**Table of ionisation energy, electron affinity and band gap for films with (001) faces**

For 8 films with (001) faces, the ionisation energy, electron affinity and band gap were calculated with rev-vdW-DF2. The program used was CP2K. The table below shows the results. All structures had first been relaxed with PBEsol. The properties were then calculated with another method.

```
crystal         crystal structure    film  ionisation energy (eV)  electron affinity (eV)  band gap (eV)
TaInSe2S2(001)             P2_1/c   6.3 Å                     5.8                   4.979           0.84
ScAlN2(001)              I4_1/amd   8.4 Å                     4.0                   2.674           1.35
BaO(001)                rock salt   8.4 Å                     3.3                   1.597           1.74
SiO2(001)                P4_12_12   5.3 Å                     8.0                   4.328           3.64
TaNO(001)                    C2/m  19.2 Å                     6.3                   4.552           1.72
LiAgF4(001)                P2_1/c   4.0 Å                     8.7                   7.042           1.67
GaInO3(001)                  C2/m  11.8 Å                     6.8                   6.216           0.57
Sc4InN5(001)                 I4/m   6.8 Å                     4.2                   2.964           1.21
```

When the crystals are compared by ionisation energy, those with a higher ionisation energy mostly also have a larger electron affinity. The tendency does not hold for SiO2(001) and TaInSe2S2(001). For SiO2(001), the ionisation energy is 8.0 eV and the electron affinity is 4.328 eV. For TaInSe2S2(001), they are 5.8 eV and 4.979 eV. So SiO2(001) has the higher ionisation energy but the smaller electron affinity. If we take the 3 crystals that contain nitrogen, their average ionisation energy is 4.8 eV. The remaining crystals average 6.5 eV.